The electron affinity, band gap and ionisation energy shown here were calculated for 9 films with (0001) faces with VASP 6.6.1 at the PW91 level. The calculations start from structures that had already been relaxed with PBEsol.

```
crystal           crystal structure                    film  electron affinity (eV)  band gap (eV)  ionisation energy (eV)
Ba9Sc2GaN9(0001)                  –  8 Å, Sc at the surface                   1.992           0.39                   2.384
Ba3GaN3(0001)                     –  8 Å, Ga at the surface                   2.291           0.63                   2.926
Ba9GaIn2N9(0001)                  –  8 Å, In at the surface                   2.401           0.66                   3.066
Ba9Al2GaN9(0001)                  –  8 Å, Al at the surface                   2.246           0.67                   2.915
Si(0001)                   P6_3/mmc         9.5 Å, H-capped                   3.810           0.88                   4.691
Si3N4(0001)                  P6_3/m                   7.3 Å                   3.914           1.92                   5.830
TiZnO3(0001)                    R-3                   9.2 Å                   3.389           3.11                   6.499
SiO2(0001)                   P3_121                   9.1 Å                   4.794           3.64                   8.437
Sc2O3(0001)                   P-3m1                  11.1 Å                   3.143           3.89                   7.035
```

Crystals with higher ionisation energies mostly have larger band gaps as well. Ba3GaN3(0001) and Ba9Al2GaN9(0001) go against this. Ba3GaN3(0001) has the higher ionisation energy (2.926 eV against 2.915 eV), yet its band gap, 0.63 eV, is smaller than that of Ba9Al2GaN9(0001), 0.67 eV.

At 3.89 eV, the band gap of Sc2O3(0001) is the largest in the table. At 0.39 eV, that of Ba9Sc2GaN9(0001) is the smallest. Averaged over the 3 crystals that contain oxygen, the band gap is 3.55 eV. For the remaining crystals it is 0.86 eV.